Calculated mean nearest-neighbour distance and density of crystals that contain tantalum

Using MACE-MPA-0 in MACE 0.3.16, I worked out the mean nearest-neighbour distance and density for 9 crystals that contain tantalum, and these calculated values make up the table below. Unlike the other columns, the mean atomic mass comes straight from the formula rather than from the calculations.

| crystal | mean atomic mass (u) | mean nearest-neighbour distance (Å) | density (g/cm³) |
|---|---|---|---|
| Zr3TaSi4 (Pm) | 71 | 2.56 | 6.9 |
| TaAlCo6 (P-6m2) | 70 | 2.49 | 9.8 |
| Hf2TaNbC4 (P4/mmm) | 85 | 2.27 | 11.9 |
| TiTa5C6 (Cmmm) | 85 | 2.21 | 12.9 |
| TaNb2N3 (P-3m1) | 68 | 2.20 | 10.2 |
| TaNbMoC3 (I4mm) | 68 | 2.18 | 10.1 |
| TaBi2SbO8 (Pmmm) | 71 | 2.07 | 8.0 |
| LaHf2TaO8 (I-4) | 67 | 2.02 | 8.9 |
| TaNbO5 (Imma) | 51 | 1.96 | 5.9 |

The data suggest that the mean atomic mass tends to increase with the mean nearest-neighbour distance, even if not every crystal follows this. Zr3TaSi4 goes against this. Its mean nearest-neighbour distance is larger than that of Hf2TaNbC4 (2.56 Å against 2.27 Å), yet its mean atomic mass is lower (71 u against 85 u). The mean nearest-neighbour distance ranges from 1.96 Å for TaNbO5 up to 2.56 Å for Zr3TaSi4.